## Log entry, crystals of space group R3m that contain arsenic: density and bulk modulus

What follows are 7 crystals of space group R3m that contain arsenic with their density and bulk modulus. Every value comes from our own MACE-MPA-0 calculations in MACE.

```
crystal      density (g/cm³)  bulk modulus (GPa)
AlGaIn3As5             4.983                  55
Al4GaBiAs4             4.587                  69
Al3Ga2SbAs4            4.345                  68
MgSnAsP                3.832                  47
Al4GaAs4P              3.688                  84
Al5As2P2N              3.060                  91
Al2AsP                 3.026                  91
```

The density ranges from 3.026 g/cm³ for Al2AsP up to 4.983 g/cm³ for AlGaIn3As5. Crystals with a higher bulk modulus tend to have a lower density, though this is a tendency and not a strict rule.

An exception to watch for is Al4GaBiAs4. Its bulk modulus of 69 GPa is above the 47 GPa of MgSnAsP, and still its density (4.587 g/cm³) is higher than that of MgSnAsP (3.832 g/cm³). Averaged over the 4 crystals that contain phosphorus, the density is 3.401 g/cm³, compared with 4.638 g/cm³ for the remaining ones.